Calculations with r2SCAN+D3(BJ) in VASP supply the lattice parameter c and volume per atom of 6 crystals of space group P2, which the following table sets side by side.

| crystal | c (Å) | volume per atom (Å³) |
|---|---|---|
| Hg4TeSO8 | 8.5258 | 17.843 |
| ZrHfBr8 | 6.6874 | 32.282 |
| ZrHf2TiSe8 | 6.4207 | 24.399 |
| ZrHfCl8 | 6.3003 | 27.054 |
| HfSnCl8 | 6.2948 | 26.827 |
| ZrTiCl8 | 6.1935 | 25.897 |

The volume per atom ranges from 17.843 Å³ for Hg4TeSO8 up to 32.282 Å³ for ZrHfBr8. The lattice parameter c and the volume per atom show no clear relation in this table.